Crystals that contain silicon: minimum direct gap and density

The table lists the minimum direct gap and density of 8 crystals that contain silicon, calculated with revPBE in SIESTA 5.4.2.

| crystal | structure | minimum direct gap (eV) | density (g/cm³) |
|---|---|---|---|
| SiO2 | P3_121 | 6.057 | 2.5 |
| SiO2 | P6_222 | 5.912 | 2.3 |
| SiO2 | C222_1 | 5.857 | 2.2 |
| Si3N4 | P6_3/m | 4.314 | 3.1 |
| Si3N4 | I-43d | 4.121 | 3.4 |
| SnSiO4 | I-4 | 3.292 | 3.2 |
| Zr3SiO8 | R-3m | 2.447 | 5.6 |
| Si3SnO8 | P2/m | 2.261 | 4.9 |

- SiO2 (P3_121) has the largest minimum direct gap in the table (6.057 eV) and Si3SnO8 the smallest (2.261 eV).
- Crystals with a larger minimum direct gap mostly have a lower density.
- Compare SiO2 (P3_121) with SiO2 (C222_1): the minimum direct gap is 6.057 eV and 5.857 eV respectively, so SiO2 (P3_121) has the larger minimum direct gap, yet its density is higher (2.5 g/cm³ against 2.2 g/cm³).